Maximum atomic spin moment and maximum gap near the Fermi level of point defects in crystals that contain oxygen

For 9 point defects in crystals that contain oxygen, the maximum atomic spin moment and maximum gap near the Fermi level were calculated with PBEsol in Quantum ESPRESSO, and the table gathers the results.

```
crystal    crystal structure                                      defect  max. spin moment of an atom (μB)  max. gap near the Fermi level (eV)
Mg4SiGeO8               P3m1  Mg vacancy (site 1 of 2), cell of 27 atoms                             0.280                                3.79
Zr3HfO8                P-4m2                Hf vacancy, cell of 47 atoms                             0.589                                3.38
HfTiO4                    Cm                                    16.7% Nb                             0.180                                3.11
La3ScO6                 Amm2                                     16.7% F                             0.093                                3.09
GeO2                  P3_221                                    16.7% Bi                             0.254                                2.29
GaInO3                   R32                  Mg-doped, cell of 40 atoms                             0.056                                1.84
MgZnO2                  R-3m                  Ag-doped, cell of 28 atoms                             0.338                                1.33
YAsO4               I4_1/amd           As interstitial, cell of 37 atoms                             0.083                                0.96
TiSi3O8                 P2/m                                     6.25% N                             0.542                                0.41
```

Across the table, maximum atomic spin moments run from 0.056 μB for Mg-doped GaInO3 to 0.589 μB for the Hf vacancy in Zr3HfO8. No clear link between maximum atomic spin moment and maximum gap near the Fermi level emerges from these rows.